**Calculated electron affinity, ionisation energy and band gap for films with (110) faces**

The table lists electron affinity, ionisation energy and band gap for 7 films with (110) faces. All values were calculated with vdW-DF in SIESTA. Before these calculations, each structure was relaxed with PBE.

| crystal | crystal structure | film | electron affinity (eV) | ionisation energy (eV) | band gap (eV) |
|---|---|---|---|---|---|
| BiVO4(110) | I4_1/amd | 10.5 Å | 5.1 | 7.573 | 2.513 |
| V2Cd2O7(110) | C2/m | 11.1 Å | 4.6 | 7.227 | 2.640 |
| GaN(110) | zinc blende | 6.4 Å | 4.3 | 5.835 | 1.581 |
| AgGaS2(110) | I-42d | 4.1 Å | 3.7 | 6.295 | 2.596 |
| Ba2CaMoO6(110) | Fm-3m | 12.0 Å | 2.8 | 4.798 | 2.004 |
| Li3As(110) | Fm-3m | 19.5 Å | 2.5 | 3.832 | 1.313 |
| SiC(110) | zinc blende | 4.6 Å, H-capped | 2.4 | 5.535 | 3.088 |

The ionisation energy and the electron affinity tend to rise together. Crystals with a higher ionisation energy mostly have a larger electron affinity. Not every pair fits. For AgGaS2(110), the ionisation energy is 6.295 eV, higher than the 5.835 eV of GaN(110). Its electron affinity of 3.7 eV is smaller than the 4.3 eV of GaN(110).

For electron affinity, BiVO4(110) leads with 5.1 eV. SiC(110) comes last with 2.4 eV. Mean electron affinity: 4.2 eV for the 3 crystals that contain oxygen, 3.2 eV for all others.